# Calculated minimum direct gaps of crystals of space group P3m1

The following table gives minimum direct gaps for 12 crystals of space group P3m1. The values were obtained from HSE06@PBE calculations performed with GPAW 26.7.0. All calculations start from geometries previously relaxed with r2SCAN. Unlike the other columns, the mean atomic mass is determined by the formula alone.

| crystal | mean atomic mass (u) | minimum direct gap (eV) |
|---|---|---|
| LaLuO3 | 72.4 | 6.095 |
| La2LuY3O9 | 57.6 | 5.777 |
| MgZn3O4 | 35.6 | 2.993 |
| ZnPbS2 | 84.2 | 2.320 |
| Mg3TeSeS | 51.9 | 2.311 |
| YAlAs2 | 66.4 | 1.921 |
| SrGaSiH | 46.6 | 1.756 |
| HgPbS2 | 118.0 | 1.679 |
| Cd5HgS6 | 79.6 | 1.551 |
| Cd3SeS2 | 80.1 | 1.526 |
| HgPbSe2 | 141.4 | 1.290 |
| HgPbTe2 | 165.7 | 1.097 |

A larger minimum direct gap is, for the most part, accompanied by a lower mean atomic mass. LaLuO3 and SrGaSiH run against this tendency. The minimum direct gap of LaLuO3 is larger (6.095 eV against 1.756 eV), yet its mean atomic mass is higher (72.4 u against 46.6 u). ZnPbS2 and YAlAs2 also do not follow the trend. The minimum direct gap is larger for ZnPbS2 (2.320 eV) than for YAlAs2 (1.921 eV), while the mean atomic mass of ZnPbS2 (84.2 u) is higher than that of YAlAs2 (66.4 u). The group series HgPbS2 1.679 eV, HgPbSe2 1.290 eV, HgPbTe2 1.097 eV shows a steady decrease in minimum direct gap from each member to the next.